# Volume per atom and density of crystals of two elements

VASP 6.6.1 was used with PBE to calculate volume per atom and density. The calculations cover 16 crystals of two elements. The table below gives the results. The chemical formula alone gives the mean atomic mass. It is listed for reference, not as a calculated result.

```
crystal    structure  mean atomic mass (u)  volume per atom (Å³)  density (g/cm³)
MgB2             P-1                 15.31                 10.23             2.48
Mg2O5          P-6m2                 18.37                 11.59             2.63
BeS         wurtzite                 20.54                 14.51             2.35
Li2Cl3         P-3m1                 24.05                 19.88             2.01
CrC2          I4/mmm                 25.34                  7.41             5.68
Si5Ge2          P4mm                 40.81                 17.58             3.85
GeP3          P4/mmm                 41.39                 15.51             4.43
GaN            I-42d                 41.87                 18.16             3.83
Pt2H3          P-3m1                 78.64                 10.84            12.05
NbBr3         P4/mmm                 83.15                 35.64             3.88
InAs           I-4m2                 94.87                 29.58             5.33
HfC               Pc                 95.25                 12.55            12.60
SmNb          P6/mmm                121.63                 30.97             6.52
Mo3Bi     Cu3Au type                124.21                 17.79            11.59
ZnOs2    cubic Laves                148.61                 16.06            15.37
Pt3Br          Fm-3m                166.29                 17.04            16.20
```

Of all crystals in the table, Pt3Br has the highest density, with 16.20 g/cm³. Li2Cl3 has the lowest, with 2.01 g/cm³. Sorting by mean atomic mass gives a rough picture of the density. Crystals with a higher mean atomic mass mostly also have a higher density. Compare GaN with CrC2. The mean atomic mass is 41.87 u for GaN and 25.34 u for CrC2, so it is higher for GaN. The density is 3.83 g/cm³ for GaN and 5.68 g/cm³ for CrC2, which is lower for GaN. The volume per atom of GaN is 18.16 Å³. For CrC2 it is 7.41 Å³. This difference makes GaN the less dense crystal, even though its atoms are heavier.